Minimum optical phonon frequency and bulk modulus for a set of crystals that contain platinum

The following values of the minimum optical phonon frequency and bulk modulus refer to 12 crystals that contain platinum and were obtained from EAM calculations performed with LAMMPS.

```json
[
  {"crystal": "PtW2", "structure": "fluorite", "min. optical phonon at Γ (cm⁻¹)": 144, "bulk modulus (GPa)": 208},
  {"crystal": "Co2NiPt", "structure": "Pmmm", "min. optical phonon at Γ (cm⁻¹)": 99, "bulk modulus (GPa)": 191},
  {"crystal": "CoCu5AgPt", "structure": "Pmm2", "min. optical phonon at Γ (cm⁻¹)": 92, "bulk modulus (GPa)": 119},
  {"crystal": "Co2Ni9Pt", "structure": "P4/mmm", "min. optical phonon at Γ (cm⁻¹)": 90, "bulk modulus (GPa)": 190},
  {"crystal": "Co2PdPt", "structure": "P2_1/m", "min. optical phonon at Γ (cm⁻¹)": 86, "bulk modulus (GPa)": 219},
  {"crystal": "FeNi2Pd2Pt", "structure": "C2", "min. optical phonon at Γ (cm⁻¹)": 84, "bulk modulus (GPa)": 186},
  {"crystal": "Fe2Ni4PdPt", "structure": "Amm2", "min. optical phonon at Γ (cm⁻¹)": 83, "bulk modulus (GPa)": 168},
  {"crystal": "PdPt4", "structure": "C2/m", "min. optical phonon at Γ (cm⁻¹)": 79, "bulk modulus (GPa)": 283},
  {"crystal": "FeNi2Pt", "structure": "Imma", "min. optical phonon at Γ (cm⁻¹)": 73, "bulk modulus (GPa)": 189},
  {"crystal": "Fe2PdPt", "structure": "Pmm2", "min. optical phonon at Γ (cm⁻¹)": 72, "bulk modulus (GPa)": 175},
  {"crystal": "CuAu2Pt3", "structure": "C2/m", "min. optical phonon at Γ (cm⁻¹)": 64, "bulk modulus (GPa)": 224},
  {"crystal": "Cu9Au2Pt", "structure": "P-3m1", "min. optical phonon at Γ (cm⁻¹)": 56, "bulk modulus (GPa)": 100}
]
```

- Of all entries, the bulk modulus is highest for PdPt4 and lowest for Cu9Au2Pt, the values being 283 GPa and 100 GPa respectively.
- For this set of crystals, knowing the minimum optical phonon frequency gives little indication of the bulk modulus.
- A mean bulk modulus of 148 GPa is found for the 3 entries that contain copper, compared with 201 GPa for the rest of the table.

It should be kept in mind that calculations of this type say nothing about whether all of these crystals can be made. Some exist only on paper.